## Calculated minimum direct gap and mean nearest-neighbour distance for single layers

The table below holds calculated values of minimum direct gap and mean nearest-neighbour distance for 16 single layers. All of them come from r2SCAN+D3(BJ)-ATM runs in the unnamed code.

| crystal | minimum direct gap (eV) | mean nearest-neighbour distance (Å) |
|---|---|---|
| Be2PI | 3.1 | 2.1807 |
| BiSbTe2Se | 1.2 | 2.9741 |
| CdMoTeO6 | 3.7 | 1.8600 |
| ScSbTe2Se | 1.3 | 2.8476 |
| ZrHfSn2S8 | 1.9 | 2.5389 |
| GaInTeS | 2.1 | 2.5874 |
| Sn4Se7S | 1.2 | 2.6741 |
| CaCdBr4 | 4.1 | 2.8138 |
| NaNbCl6 | 2.6 | 2.4120 |
| Sn2O3 | 2.4 | 2.0706 |
| BN | 5.4 | 1.4427 |
| GeBiTe3 | 1.7 | 2.6669 |
| PtTeSe | 1.5 | 2.5900 |
| ZrHfS4 | 1.6 | 2.5469 |
| W2SeS3 | 1.9 | 2.4236 |
| Li3AlGa2S6 | 3.3 | 2.3190 |

The mean nearest-neighbour distance and the minimum direct gap largely move in opposite directions. CaCdBr4 and W2SeS3 go against this tendency: CaCdBr4 has the larger mean nearest-neighbour distance (2.8138 Å against 2.4236 Å), yet its minimum direct gap is larger (4.1 eV against 1.9 eV).